The band gap, effective electron mass, formation energy and density of crystals that contain iodine

This table gives 16 crystals that contain iodine and their band gap, effective electron mass, formation energy and density. All values come from PBE calculations run in Quantum ESPRESSO.

| crystal | band gap (eV) | electron mass (mₑ) | formation energy (eV/atom) | density (g/cm³) |
|---|---|---|---|---|
| KI (CsCl type) | 3.283 | 0.30 | −1.529 | 3.42 |
| K2In2IBr2Cl (P4mm) | 2.297 | 0.61 | −1.205 | 3.66 |
| Ca3PI3 (Pm-3m) | 1.342 | 0.38 | −1.496 | 3.71 |
| CsRbLi4I6 (C2/m) | 3.620 | 0.32 | −1.417 | 3.74 |
| CaZnPI (R3m) | 1.567 | 0.50 | −0.972 | 3.84 |
| Cs6IClO2 (P-6m2) | 1.697 | 0.37 | −1.348 | 3.99 |
| CsInI2 (P-3m1) | 2.351 | 0.41 | −1.104 | 4.03 |
| Cs3IO (P6_3/mmc) | 1.586 | 0.34 | −1.315 | 4.12 |
| CsI (CsCl type) | 3.692 | 0.29 | −1.654 | 4.25 |
| CsSnI3 (P4/mbm) | 0.630 | 0.13 | −1.089 | 4.29 |
| Cs2HgPdI3Cl3 (Fmm2) | 1.331 | 1.10 | −1.050 | 4.48 |
| CsTlIBr (P4/mmm) | 2.826 | 0.49 | −1.274 | 4.57 |
| CsPbI3 (cubic perovskite) | 1.481 | 0.18 | −1.143 | 4.57 |
| CsPbI2Cl (Pmmm) | 2.401 | 0.78 | −1.257 | 4.58 |
| Ba2I2O (Ibam) | 3.091 | 0.56 | −2.284 | 4.83 |
| Ba2I2O (Cmmm) | 2.666 | 0.62 | −2.098 | 5.01 |

The formation energy and the band gap tend to move in opposite directions. A higher formation energy usually goes with a smaller band gap. Compare CsInI2 and Ca3PI3. The formation energy is −1.104 eV/atom for CsInI2 and −1.496 eV/atom for Ca3PI3. The band gap is 2.351 eV for CsInI2 and 1.342 eV for Ca3PI3. So CsInI2 has the higher formation energy but the larger band gap. The 4 crystals that contain oxygen have a mean formation energy of −1.761 eV/atom. The others have a mean of −1.266 eV/atom.

Calculations with PBE usually overestimate volumes slightly. This makes the densities slightly too low. Not every crystal listed here is known to be possible to make. Calculations of this kind cannot decide this, and some of the crystals exist only on paper.